A table of maximum shift of a host atom, defect formation energy and outward shift of the neighbours for hafnium vacancies in crystals that contain oxygen

The table lists the maximum shift of a host atom, defect formation energy and outward shift of the neighbours of 9 hafnium vacancies in crystals that contain oxygen, calculated with PET-OMat-S+D3(BJ) in UPET 0.3.1.

```
crystal    crystal structure                                      defect  max. shift of a host atom (Å)  defect formation energy (eV)  mean outward shift of neighbours (Å)
Rb2Hf2O5              P4/mmm                Hf vacancy, cell of 35 atoms                          0.402                        14.006                                  0.26
ZrHfO4                P2_1/m                Hf vacancy, cell of 23 atoms                          1.809                        14.229                                  0.10
CaHfO2F2                 R3m                Hf vacancy, cell of 23 atoms                          0.486                        15.551                                  0.15
HfTiO4                  Pmma                Hf vacancy, cell of 23 atoms                          1.457                        15.862                                 −0.15
HfZn2SnO6                 R3                Hf vacancy, cell of 39 atoms                          0.484                        16.108                                  0.13
HfO2                  P2_1/c                Hf vacancy, cell of 23 atoms                          0.526                        16.707                                  0.17
ZrHf3O8                I-42m  Hf vacancy (site 2 of 2), cell of 23 atoms                          0.213                        16.736                                  0.16
Zr2HfTiO8                I-4                Hf vacancy, cell of 47 atoms                          0.271                        16.779                                  0.22
ZrHf2TiO8               C2/m                Hf vacancy, cell of 35 atoms                          0.426                        16.986                                  0.15
```

The Hf vacancy in Rb2Hf2O5 has the largest outward shift of the neighbours in the table, at 0.26 Å, and the Hf vacancy in HfTiO4 the smallest, at −0.15 Å. Ordered by maximum shift of a host atom, the crystals fall roughly into the reverse order of outward shift of the neighbours. One departure from this trend concerns the Hf vacancy in HfO2 and the Hf vacancy in ZrHf2TiO8. Although the maximum shift of a host atom of the Hf vacancy in HfO2 is larger (0.526 Å versus 0.426 Å), its outward shift of the neighbours is larger (0.17 Å versus 0.15 Å). The Hf vacancy in Rb2Hf2O5 and the Hf vacancy in ZrHf3O8 also break the trend: the maximum shift of a host atom of the Hf vacancy in Rb2Hf2O5 is larger, at 0.402 Å compared with 0.213 Å, yet its outward shift of the neighbours is larger, at 0.26 Å compared with 0.16 Å.

Energies are for neutral defects, with the pure elements as the source and sink of exchanged atoms.